## Crystals of space group Im-3m compared by Grüneisen parameter, Poisson's ratio and mean nearest-neighbour distance

These 11 crystals of space group Im-3m are listed with their Grüneisen parameter, Poisson's ratio and mean nearest-neighbour distance, which we calculated with PBEsol in Quantum ESPRESSO.

| crystal | Grüneisen parameter at 300 K | Poisson's ratio | mean nearest-neighbour distance (Å) |
|---|---|---|---|
| TiRu4Si3 | 2.3 | 0.28 | 2.54 |
| Al3Ru4Si | 2.0 | 0.28 | 2.56 |
| Al4RhIr3 | 2.0 | 0.29 | 2.59 |
| Ti3Ru4Si | 1.8 | 0.28 | 2.60 |
| ScTi3Ru4 | 1.7 | 0.29 | 2.66 |
| TaW7 | 1.7 | 0.29 | 2.74 |
| Sc3ZrRu4 | 1.7 | 0.31 | 2.75 |
| ScZr3Ru4 | 1.6 | 0.30 | 2.78 |
| Sc4Cu3Ag | 1.7 | 0.32 | 2.82 |
| Nb7Au | 1.8 | 0.33 | 2.82 |
| Ta7W | 1.7 | 0.35 | 2.82 |

As the Poisson's ratio goes up, the mean nearest-neighbour distance mostly goes up with it. Al4RhIr3 breaks this: its Poisson's ratio is higher than that of Ti3Ru4Si, 0.29 against 0.28, yet its mean nearest-neighbour distance is smaller, 2.59 Å against 2.60 Å.